**Table: formation energy, lattice parameter c and volume per atom of crystals of the NiAs type**

The following table covers 18 crystals of the NiAs type. It shows their calculated formation energy, lattice parameter c and volume per atom, obtained with PBE in SIESTA 5.4.2.

```
crystal	formation energy (eV/atom)	c (Å)	volume per atom (Å³)
NbCu	0.6399	4.6989	16.640
SiSn	0.4009	7.0405	23.266
CdAs	0.1464	6.0890	23.607
GaBi	0.1003	7.6591	27.551
CuSn	0.0493	5.0680	19.534
AlSb	0.0196	6.4100	24.236
AlCu	0.0145	4.8351	15.829
ZnAu	0.0023	5.6623	19.302
GaAs	-0.0037	6.4539	20.220
AuSn	-0.0880	5.6622	24.232
LiAu	-0.3250	5.5178	18.464
PdSb	-0.3605	5.7096	21.470
GaSe	-0.3947	6.8085	22.270
HfSi	-0.4540	6.6622	20.119
ZrSi	-0.5123	6.8406	20.716
ZnS	-0.6802	5.8542	16.704
MgSe	-1.2938	6.5032	21.497
NbN	-1.3600	5.5900	10.809
```

For the lattice parameter c, the two ends of the range are GaBi and NbCu. GaBi sits at the top with 7.6591 Å, and NbCu sits at the bottom with 4.6989 Å. On the whole, a larger lattice parameter c goes with a larger volume per atom in this table. A few crystals may not follow this. The tendency does not hold everywhere. Take HfSi and AuSn. The lattice parameter c of HfSi is 6.6622 Å and that of AuSn is 5.6622 Å, so HfSi has the larger lattice parameter c. Even so, the volume per atom of HfSi is smaller than that of AuSn, 20.119 Å³ compared with 24.232 Å³. Of the crystals in the table, 3 contain copper. These have a mean lattice parameter c of 4.8673 Å. The other crystals have a mean of 6.2975 Å. LiAu has a lattice parameter c of 5.5178 Å and NbN one of 5.5900 Å, so the two are nearly equal in this respect. Their volume per atom tells a different story: 18.464 Å³ for LiAu, 10.809 Å³ for NbN.